### Computed minimum optical phonon frequency, transverse speed of sound and longitudinal speed of sound for crystals of space group Cm

For 15 crystals of space group Cm I computed the minimum optical phonon frequency, transverse speed of sound and longitudinal speed of sound with GFN1-xTB. The calculations were carried out in tblite 0.8.0, and the table summarizes the results.

```
crystal     min. optical phonon at Γ (cm⁻¹)  transverse speed of sound (km/s)  longitudinal speed of sound (km/s)
In6SbAs3P2                            -28.1                             1.717                               3.795
SiGe2Sn3                               22.0                             2.010                               4.239
In4AsP3                                32.8                             2.131                               4.381
Al4In4P7N                              38.9                             2.816                               5.402
Si5Ge3Sn2                              39.4                             2.925                               5.522
Al6As5P                                45.8                             2.837                               5.425
Si5Ge5PbC                              50.6                             2.923                               5.411
Al2GaIn2P5                             56.3                             3.024                               5.641
Al2Ga2InP5                             61.8                             3.264                               5.917
Si3Ge7                                 61.9                             2.977                               5.444
Al4AsP3                                72.9                             3.640                               6.593
B6AsN5                                200.2                             7.665                              12.331
B3AsN2                                248.5                             4.785                               8.665
B6PN5                                 274.4                             9.024                              14.267
B4PN3                                 283.5                             8.489                              13.582
```

I observe a general tendency for the transverse speed of sound to be higher in crystals whose longitudinal speed of sound is higher, with some exceptions. This does not hold for Si5Ge3Sn2 and Si3Ge7. Although Si5Ge3Sn2 has the higher longitudinal speed of sound (5.522 km/s against 5.444 km/s), its transverse speed of sound (2.925 km/s) is lower than that of Si3Ge7 (2.977 km/s).

Averaged over the 4 crystals that contain boron, the transverse speed of sound is 7.491 km/s. For the other crystals the mean is 2.751 km/s. At 9.024 km/s, the transverse speed of sound of B6PN5 is the highest in the table. The lowest transverse speed of sound, 1.717 km/s, belongs to In6SbAs3P2.

The table reports imaginary phonon frequencies with a negative sign. As I interpret them, these frequencies mean that the structure is not stable in this form.